**Effective electron mass and volume per atom for a set of crystals that contain indium**

Listed are 8 crystals that contain indium together with their effective electron mass and volume per atom. The numbers come from calculations with WC, run in SIESTA.

```
crystal,structure,electron mass (mₑ),volume per atom (Å³)
InTlS2,I4/mcm,0.4,25.095
ScIn5N6,P31m,0.1,15.575
MgSc4HfIn2O12,C2,0.5,14.103
Zn2Al3InO8,R-3m,0.3,10.394
ScGaIn2O6,R3,0.3,11.851
ScInGe2O7,C2,0.4,12.865
Sc2AlInO6,R3,0.5,11.148
ZnAlInO4,R3m,0.2,11.346
```

Within this table, the effective electron mass and the volume per atom look unrelated.